Minimum direct gaps across crystals that contain sodium

Below are the minimum direct gaps of 13 crystals that contain sodium. None of these numbers are measured. They come from PBE calculations done in GPAW 26.7.0. The average atomic mass is just a consequence of the composition, so it is not an output of the calculations.

\begin{tabular}{lrrr}
\hline
crystal & structure & mean atomic mass (u) & minimum direct gap (eV) \\
\hline
Na3ScI6 & Fm-3m & 87.53 & 2.17 \\
NaSbSe2 & P2/c & 75.67 & 0.70 \\
Na3CaLuSe4 & P-43m & 66.66 & 2.53 \\
Na3CaLaSe4 & P-43m & 62.65 & 2.56 \\
Na3LiFe4Se8 & P1 & 58.19 & 0.52 \\
K2Na2GeSe4 & Fddd & 56.97 & 1.43 \\
NaReS4 & I4\_1/amd & 56.24 & 0.40 \\
Na2YAuCl6 & Fm-3m & 54.46 & 2.37 \\
NaNbSb2O6 & P4mm & 45.54 & 1.30 \\
Na5AuSO2 & P4/mmm & 41.78 & 2.21 \\
Na2SbH2Br & Pm & 41.61 & 0.91 \\
KNaZn2F6 & Fm-3m & 30.68 & 3.44 \\
Na4VAlO6 & F222 & 22.16 & 1.59 \\
\hline
\end{tabular}

In this table there is no clear relation between the mean atomic mass and the minimum direct gap. The mean minimum direct gap is 0.97 eV for the 3 crystals that contain antimony and 1.92 eV for all the others. Na5AuSO2 and Na2SbH2Br almost match in mean atomic mass (41.78 u, 41.61 u), and still the minimum direct gap separates them clearly (2.21 eV, 0.91 eV).